Calculated electronic permittivity and lattice parameter c of crystals of space group Cm that contain oxygen

With r2SCAN in the unnamed code, the electronic permittivity and lattice parameter c were calculated for 8 crystals of space group Cm that contain oxygen. The table collects the results.

\begin{tabular}{lrr}
\hline
crystal & electronic relative permittivity & c (Å) \\
\hline
Li3Al2GaO6 & 3.03 & 5.41 \\
Li3AlGa2O6 & 3.19 & 5.44 \\
Mg2Al3GaO8 & 3.09 & 5.75 \\
MgAlGaO4 & 3.25 & 5.79 \\
Mg2AlGa3O8 & 3.40 & 5.84 \\
ThZrTiO6 & 4.58 & 7.15 \\
Pb4TeSO10 & 4.13 & 7.27 \\
K2TaNbO6 & 4.89 & 7.99 \\
\hline
\end{tabular}

The largest lattice parameter c in the table belongs to K2TaNbO6, at 7.99 Å, and the smallest to Li3Al2GaO6, at 5.41 Å. As a tendency, lattice parameter c and electronic permittivity rise together. Entries with a larger lattice parameter c generally show a higher electronic permittivity. For Mg2Al3GaO8 and Li3AlGa2O6 the tendency is reversed: lattice parameter c 5.75 Å against 5.44 Å, electronic permittivity 3.09 against 3.19, so Mg2Al3GaO8 has the larger lattice parameter c but the lower electronic permittivity. Averaged over the 5 crystals that contain gallium, the lattice parameter c is 5.65 Å, against 7.47 Å for the rest.